**Computed lattice parameter c, lattice parameter b, minimum optical phonon frequency and maximum zone-centre phonon frequency without LO shift in crystals of space group Amm2 that contain arsenic**

Calculations with r2SCAN in the unnamed code give the lattice parameter c, lattice parameter b, minimum optical phonon frequency and maximum zone-centre phonon frequency without LO shift of the 13 crystals of space group Amm2 that contain arsenic listed here.

| crystal | c (Å) | b (Å) | min. optical phonon at Γ (cm⁻¹) | max. phonon at Γ, no LO shift (cm⁻¹) |
|---|---|---|---|---|
| Ga3AlAs4 | 11.33 | 8.02 | 63.8 | 368.13 |
| Al4SbAs3 | 11.59 | 8.22 | 62.0 | 380.58 |
| Al2In2AsP3 | 11.48 | 8.09 | 57.7 | 410.28 |
| Al3InAs4 | 11.56 | 8.18 | 54.7 | 370.57 |
| Ga4SbAsP2 | 11.37 | 8.03 | 53.1 | 348.08 |
| Al2Ga2SbAs3 | 11.58 | 8.21 | 52.5 | 360.13 |
| Al2In2As3P | 11.69 | 8.23 | 51.1 | 386.83 |
| AlGa2InAs4 | 11.59 | 8.17 | 51.0 | 352.92 |
| Ga3InAs4 | 11.58 | 8.18 | 49.0 | 255.40 |
| Ga4SbAs3 | 11.55 | 8.19 | 47.9 | 258.91 |
| In4SbAsP2 | 12.27 | 8.66 | 38.2 | 300.17 |
| In4SbAs3 | 12.45 | 8.82 | 36.5 | 211.53 |
| Al2In2BiAs3 | 12.13 | 8.60 | 26.4 | 339.40 |

Among these crystals, the maximum zone-centre phonon frequency without LO shift is highest for Al2In2AsP3 and lowest for In4SbAs3, at 410.28 cm⁻¹ and 211.53 cm⁻¹ respectively. As a rule, the crystals with the higher maximum zone-centre phonon frequency without LO shift are also those whose minimum optical phonon frequency is higher. One counterexample is Al2In2As3P, whose maximum zone-centre phonon frequency without LO shift of 386.83 cm⁻¹ is higher than that of Ga3AlAs4 (368.13 cm⁻¹), although its minimum optical phonon frequency, 51.1 cm⁻¹, is lower than the 63.8 cm⁻¹ of Ga3AlAs4. The 8 crystals that contain aluminium have a mean maximum zone-centre phonon frequency without LO shift of 371.11 cm⁻¹, compared with 274.82 cm⁻¹ for the others.